Calculated Poisson's ratio and minimum optical phonon frequency of crystals that contain iridium

SevenNet 0.13.0 was used with SevenNet-l3i5 to calculate the Poisson's ratio and minimum optical phonon frequency of 10 crystals that contain iridium. The table gives the results.

```
crystal,structure,Poisson's ratio,min. optical phonon at Γ (cm⁻¹)
Cu2Ir2W3Mo,Pm,0.388,58
AgIrW2,Pmm2,0.395,62
PtIrW2,Pmm2,0.418,45
TiCo2IrSi4,Pm,0.332,83
Co5Ir,Amm2,0.314,55
NiPd2IrSi4,Pm,0.384,57
Co2IrSi6,P-3m1,0.443,64
Mn2HgIr4Ge,R-3m,0.397,49
Ir3Sn2S2,R-3m,0.354,-53
NiIrSi4,R-3m,0.449,61
```

The Poisson's ratio and the minimum optical phonon frequency are not clearly related here. For NiIrSi4, the Poisson's ratio is 0.449. No other crystal here reaches that. At the other end stands Co5Ir, with 0.314.

Read negative phonon frequencies in the table as imaginary. Where they occur, the structure is not stable in this form.